Using UPET and PET-OMat-S, we calculated the mean nearest-neighbour distance and surface energy for 10 films with (010) faces, and the table shows the results.

```
crystal        crystal structure    film  mean nearest-neighbour distance (Å)  surface energy (J/m²)
FeB4(010)                   Pnnm  10.5 Å                                 1.74                    3.8
TiSi2(010)                  Fddd   8.2 Å                                 2.52                    1.8
ScNiSi(010)                 Pnma   6.0 Å                                 2.43                    1.8
NbMn(010)                   Cmmm   6.7 Å                                 2.56                    1.8
Ni2SiGe(010)              Pmn2_1   5.2 Å                                 2.34                    1.5
TiNbGe2(010)                Cmmm   7.0 Å                                 2.64                    0.9
Ga3Sb2P(010)                Imm2   6.2 Å                                 2.50                    0.5
SrN6(010)                   Fddd  11.5 Å                                 1.39                    0.3
Li4BrCl3(010)               C2/m   3.6 Å                                 2.31                    0.2
Cd3HgTe4(010)                 Cm   4.6 Å                                 2.79                    0.1
```

No crystal in the table exceeds the mean nearest-neighbour distance of Cd3HgTe4(010), at 2.79 Å, and none falls below that of SrN6(010), at 1.39 Å. In this set, the mean nearest-neighbour distance does not follow the surface energy in any obvious way.